The table lists the band gap on the k-point mesh and net spin moment per atom of 10 crystals that contain barium, calculated with r2SCAN in VASP 6.6.1. The geometries come from a prior relaxation with PBE+U. A gap below 0.1 eV counts as zero. The mean atomic mass needs no calculation, since it follows from each formula.

| crystal | gap on the k-point mesh (eV) | net moment per atom (μB) | mean atomic mass (u) |
|---|---|---|---|
| Ba2MnWO6 (Fm-3m) | 1.74 | 0.000 | 61 |
| BaMn2Co2O8 (C2/m) | 0.79 | 0.000 | 38 |
| Ba2GaFeO5 (Ima2) | 1.47 | 0.000 | 53 |
| Ba3MnZnO6 (R-3c) | 2.71 | 0.000 | 57 |
| Ba5Mn5O14 (P-3m1) | 0.44 | 0.709 | 49 |
| BaV2Fe2O8 (P1) | 0.38 | 0.615 | 37 |
| Ba5V5O14 (P-3m1) | 0.43 | 0.208 | 49 |
| Ba3MnIr2O9 (P6_3/mmc) | 0.00 | 0.457 | 66 |
| Ba2Ca2MnF10 (C2/m) | 3.94 | 0.000 | 40 |
| Ba3MnO4F (C2/c) | 1.27 | 0.444 | 61 |

Most crystals with a larger net spin moment per atom have a smaller band gap on the k-point mesh, with some exceptions. Ba5Mn5O14 and Ba3MnIr2O9 go against this. Ba5Mn5O14 has the larger net spin moment per atom (0.709 μB against 0.457 μB), yet its band gap on the k-point mesh, 0.44 eV, is larger than that of Ba3MnIr2O9, 0.00 eV.

Not every crystal here is known to exist outside calculations, and this kind of calculation does not show which ones can be made.